Band gap, volume per atom, density and formation energy, calculated for crystals of four elements

Listed below are band gap, volume per atom, density and formation energy of 9 crystals of four elements. All values were calculated with PBEsol+D3 using SIESTA.

\begin{tabular}{lrrrrr}
\hline
crystal & structure & band gap (eV) & volume per atom (Å³) & density (g/cm³) & formation energy (eV/atom) \\
\hline
Na3CaLuSe4 & P-43m & 2.5 & 28.625 & 3.867 & -1.24 \\
ZnHgTeSe & Pmm2 & 0.0 & 28.308 & 6.930 & -0.22 \\
Al6Sb2As3P & Pmm2 & 0.8 & 24.322 & 3.761 & -0.33 \\
Li2CdSnS4 & I-42m & 1.9 & 21.676 & 3.574 & -0.98 \\
Li2Ag2I2O & I4/mmm & 0.9 & 20.350 & 5.822 & -0.99 \\
Al6SbAs3N2 & P3m1 & 0.0 & 19.074 & 3.892 & -0.39 \\
Cu2HgSiS4 & I-42m & 0.9 & 18.644 & 5.389 & -0.50 \\
Mg2ZnCdO4 & Pm & 1.4 & 12.739 & 4.732 & -2.02 \\
MgGa2GeN4 & Pmm2 & 0.9 & 11.672 & 5.200 & -0.77 \\
\hline
\end{tabular}

The table shows no clear tendency connecting volume per atom with formation energy. Volume per atom ranges from 11.672 Å³ for MgGa2GeN4 to 28.625 Å³ for Na3CaLuSe4.